# Crystals that contain sodium: calculated density, band gap and volume per atom

Below we give the density, band gap and volume per atom for 16 crystals that contain sodium, as calculated with PBE in VASP 6.6.1. The mean atomic mass does not come from the calculations but follows directly from the formula.

| crystal | mean atomic mass (u) | density (g/cm³) | band gap (eV) | volume per atom (Å³) |
|---|---|---|---|---|
| NaFe4Sb12 (Im-3) | 100.4 | 7.27 | 0.00 | 22.9 |
| Na3Ag3Au2Se4 (Cm) | 91.9 | 5.66 | 0.64 | 27.0 |
| Na3TaNb2O9 (P-3m1) | 38.6 | 5.11 | 1.81 | 12.6 |
| NaCuMoN2 (P-4m2) | 42.1 | 4.73 | 0.00 | 14.8 |
| Cs2NaMnF6 (Fm-3m) | 45.8 | 4.37 | 0.00 | 17.4 |
| Na2InAgP2 (P-4m2) | 55.1 | 4.19 | 0.00 | 21.8 |
| NaCuH2Se2 (Pccm) | 41.1 | 3.32 | 1.12 | 20.5 |
| Na3IO (Pm-3m) | 42.4 | 3.31 | 1.98 | 21.3 |
| Na2LiAsO4 (P-6m2) | 24.0 | 3.28 | 0.00 | 12.1 |
| NaAlSi2N4 (I-4) | 20.3 | 3.17 | 3.01 | 10.6 |
| NaMgVO4 (Cmcm) | 23.2 | 3.13 | 3.51 | 12.3 |
| Na3LiF4 (Pm-3m) | 19.0 | 2.62 | 6.43 | 12.0 |
| NaO (P-62m) | 19.5 | 2.52 | 1.77 | 12.8 |
| NaLiO (P6_3/mmc) | 15.3 | 2.33 | 2.87 | 10.9 |
| Na2Zn (I4/mcm) | 37.1 | 2.26 | 0.00 | 27.2 |
| Na5MnSO2 (P4/mmm) | 26.0 | 2.20 | 0.00 | 19.7 |

With 27.2 Å³, Na2Zn reaches the largest volume per atom of the set. NaAlSi2N4 marks the other end with 10.6 Å³. A higher mean atomic mass mostly goes with a larger volume per atom in this set. One exception is Cs2NaMnF6: its mean atomic mass is higher than that of Na2Zn (45.8 u against 37.1 u), yet its volume per atom is smaller (17.4 Å³ against 27.2 Å³). The 3 crystals that contain lithium have a mean volume per atom of 11.7 Å³, and the remaining ones a mean volume per atom of 18.5 Å³.

Measured band gaps are usually larger than those that PBE gives.